## On the band gap and lattice parameter a of crystals of space group Pmm2 that contain zinc

The table below lists the band gap and lattice parameter a of 11 crystals of space group Pmm2 that contain zinc. All values were calculated with WC using SIESTA.

```
crystal      band gap (eV)   a (Å)
Mg3ZnSeS3            2.593  4.0037
CaZnSO               1.881  3.6077
Mg2Zn2Te3Se          1.378  4.3562
MgZnTeSe             1.307  4.2640
Zn4TeSe2S            0.935  4.0506
Zn2Cd2Te3Se          0.677  4.3752
Ti3Zn                0.000  2.7767
Lu2Zn3In3            0.000  4.2172
ZnPbSeS              0.000  4.1004
ZnAg6Si              0.000  2.8909
Zn3BiP               0.000  3.8503
```

Among the crystals listed, Zn2Cd2Te3Se has the largest lattice parameter a, at 4.3752 Å, whereas the smallest lattice parameter a, 2.7767 Å, belongs to Ti3Zn. For these crystals, knowledge of the lattice parameter a gives no clear indication of the band gap. Although Mg3ZnSeS3 and Zn4TeSe2S hardly differ in the lattice parameter a, at 4.0037 Å and 4.0506 Å, a clear difference is seen in the band gap, at 2.593 eV and 0.935 eV. Averaged over the 6 crystals that contain selenium, the lattice parameter a amounts to 4.1917 Å. For the rest of the table the corresponding mean is 3.4686 Å.